### Calculated band gap and effective hole mass for crystals that contain selenium

The workflow computed band gap and effective hole mass for 9 crystals that contain selenium. It used rVV10 as the method and VASP as the program. The results are collected in the following table. The calculations start from structures that had already been relaxed with PBE+D3(BJ). The chemical formula alone gives the mean atomic mass. It is listed for reference, not as a calculated result.

```
crystal	band gap (eV)	hole mass (mₑ)	mean atomic mass (u)
Ga2In2Se3S (P3m1)	0.30	0.12	79.76
GaInSeS (P6_3mc)	0.45	0.19	73.89
AlGaIn2Se3S (P3m1)	0.52	0.20	74.41
MoTeSe (R3m)	0.53	1.06	100.84
Hf2SeS3 (Cm)	0.67	0.38	88.69
MoSe2 (R3m)	0.68	0.88	84.63
Hf3SeS5 (Cm)	0.72	0.55	86.08
WMoSe2S2 (Cm)	0.75	0.76	83.64
Al2In2Se3S (P3m1)	0.99	0.30	69.07
```

Of all crystals in the table, MoTeSe has the largest effective hole mass, with 1.06 mₑ. Ga2In2Se3S has the smallest, with 0.12 mₑ. The effective hole mass and the mean atomic mass mostly rise together. Where the effective hole mass is larger, the mean atomic mass is usually higher too.

Compare Al2In2Se3S with Ga2In2Se3S. The effective hole mass is 0.30 mₑ for Al2In2Se3S and 0.12 mₑ for Ga2In2Se3S, so it is larger for Al2In2Se3S. The mean atomic mass is 69.07 u for Al2In2Se3S and 79.76 u for Ga2In2Se3S, which is lower for Al2In2Se3S. Of the crystals in the table, 3 contain molybdenum. Their mean effective hole mass is 0.90 mₑ. For the rest the mean is 0.29 mₑ.